Table of minimum direct gaps for crystals of space group P1

Using VASP 6.6.1 with PBE, we calculated the minimum direct gaps of 12 crystals of space group P1. Here are the numbers. The crystal structures used here had been relaxed beforehand with PBEsol. The mean atomic mass is not a calculated result. It follows directly from the formula.

```
crystal       mean atomic mass (u)  minimum direct gap (eV)
HfSiCO6                      34.95                     4.77
Si2GeN4                      26.40                     3.82
SiGe2SnO8                    35.00                     3.43
Mg4Si2GeSnN8                 28.55                     2.92
SiSeS                        46.37                     2.70
ZrHf2Si3N8                   46.04                     2.69
SiGeSn2O8                    38.84                     2.66
Ti2SiGeN4O2                  28.45                     2.57
ZrHf2Ge3N8                   55.58                     2.35
GeSeS                        61.22                     1.93
SnSeS                        76.58                     1.38
ZrHf2Sn3N8                   65.46                     1.24
```

For the minimum direct gap, the range runs from 1.24 eV for ZrHf2Sn3N8 up to 4.77 eV for HfSiCO6. As a rule of thumb for this table, the higher the mean atomic mass, the smaller the minimum direct gap, although the trend is not strict. The trend does not hold for SiGe2SnO8 and Ti2SiGeN4O2. The mean atomic mass is 35.00 u for SiGe2SnO8 and 28.45 u for Ti2SiGeN4O2, while the minimum direct gap is 3.43 eV for SiGe2SnO8, which is larger than the 2.57 eV of Ti2SiGeN4O2. Likewise, SiSeS has a higher mean atomic mass than SiGeSn2O8 (46.37 u vs. 38.84 u) but a minimum direct gap that is larger (2.70 eV vs. 2.66 eV). The mean minimum direct gap is 3.19 eV for the group of 8 crystals that contain silicon, against 1.73 eV outside that group. Going down the group in the series SiSeS 2.70 eV, GeSeS 1.93 eV, SnSeS 1.38 eV, the minimum direct gap decreases at every step.